We report here the maximum zone-centre phonon frequency without LO shift and bulk modulus of 18 crystals that contain gallium. Each value comes from a PET-MAD-S 1.6 calculation run in UPET 0.3.1.

```
crystal       structure  max. phonon at Γ, no LO shift (cm⁻¹)  bulk modulus (GPa)
Al3GaB2N6          P3m1                               1190.05              231.71
YGa4N5             R-3m                                686.80              226.00
AlGaWO6         P-42_1m                                869.18              222.39
ScAlGa2N4            Pm                                728.60              177.96
VGaPb2O6         P4/mmm                                692.71              170.92
Al4Ga2AsN5           Cm                                753.02              167.18
Ga3In5N8           Cmm2                                645.56              154.53
Sc5GaN6              Cm                                678.26              151.48
Ga2BiN3              Cm                                714.87              122.88
GaPd3Pb2           R-3m                                216.41              100.51
ScGaAsN            P3m1                                526.54               93.26
Be2GaCuS4         I-42m                                563.32               88.76
Al2GaBAs4          P3m1                                618.70               77.97
Al2Ga5InP8           Cm                                452.81               77.83
GaAuAsP             R3m                                341.21               76.47
GaInSe3        P6_3/mmc                                263.99               62.64
Al2Ga3Sb2As3       Imm2                                359.47               58.82
Ga4As3F3             C2                                464.94               46.62
```

Of all entries, Ga4As3F3 shows the lowest bulk modulus, 46.62 GPa, and Al3GaB2N6 the highest, 231.71 GPa. The maximum zone-centre phonon frequency without LO shift and the bulk modulus tend to rise together: a higher maximum zone-centre phonon frequency without LO shift usually comes with a higher bulk modulus. An exception is found in Ga4As3F3 and GaPd3Pb2. The maximum zone-centre phonon frequency without LO shift is 464.94 cm⁻¹ for Ga4As3F3 and 216.41 cm⁻¹ for GaPd3Pb2, so Ga4As3F3 has the higher maximum zone-centre phonon frequency without LO shift, while its bulk modulus, 46.62 GPa, is lower than that of GaPd3Pb2, 100.51 GPa. The mean bulk modulus is 98.29 GPa for the crystals outside the group of 8 that contain nitrogen, and 165.62 GPa within that group. YGa4N5 and Sc5GaN6 have nearly the same maximum zone-centre phonon frequency without LO shift (686.80 cm⁻¹ and 678.26 cm⁻¹), but their bulk modulus differs clearly: 226.00 GPa against 151.48 GPa.